### Calculated minimum direct gaps of crystals that contain oxygen

For 10 crystals that contain oxygen, we calculated the minimum direct gaps with G0W0@HSE06 in VASP, and the results are collected in the table below. For the geometries, we relied on an earlier relaxation with HSE06. Only the mean atomic mass is derived from the formula, not from the calculations.

```
crystal,structure,mean atomic mass (u),minimum direct gap (eV)
Ba2BiSbO6,R-3,70.14,4.6
Rb2O,antifluorite,62.31,3.9
Zr2HfTiO8,Cmm2,44.73,4.9
KTlO,C2/m,86.49,3.0
Ga2O3,R-3c,37.49,5.7
Zr2TiSiO8,Cmm2,32.20,4.4
In2O3,R-3c,55.53,3.1
Ta2O5,C2/m,63.13,5.8
PbTiO3,P4mm,60.61,4.5
NbBiO4,P2/c,60.98,3.6
```

Within this set, the mean atomic mass shows no evident dependence on the minimum direct gap. Whether each of these crystals can actually be made is not established by such calculations. Some are known only on paper.